Computed mean nearest-neighbour distance and maximum atomic spin moment for single layers

The table lists mean nearest-neighbour distance and maximum atomic spin moment for 8 single layers, calculated with PBEsol in VASP.

```json
[
  {"crystal": "MnI2", "mean nearest-neighbour distance (Å)": 2.86, "max. spin moment of an atom (μB)": 4.338},
  {"crystal": "ScFeCl2O2", "mean nearest-neighbour distance (Å)": 2.16, "max. spin moment of an atom (μB)": 3.841},
  {"crystal": "GaFeCl2O2", "mean nearest-neighbour distance (Å)": 2.07, "max. spin moment of an atom (μB)": 3.686},
  {"crystal": "FeBiSbTe4", "mean nearest-neighbour distance (Å)": 2.89, "max. spin moment of an atom (μB)": 3.046},
  {"crystal": "Cr2Br5Cl", "mean nearest-neighbour distance (Å)": 2.42, "max. spin moment of an atom (μB)": 2.885},
  {"crystal": "CrCoS2Cl2", "mean nearest-neighbour distance (Å)": 2.27, "max. spin moment of an atom (μB)": 2.753},
  {"crystal": "IrMoSe4", "mean nearest-neighbour distance (Å)": 2.52, "max. spin moment of an atom (μB)": 0.835},
  {"crystal": "TiTaSe2S2", "mean nearest-neighbour distance (Å)": 2.47, "max. spin moment of an atom (μB)": 0.132}
]
```

Sorting by mean nearest-neighbour distance gives no recognisable pattern in maximum atomic spin moment.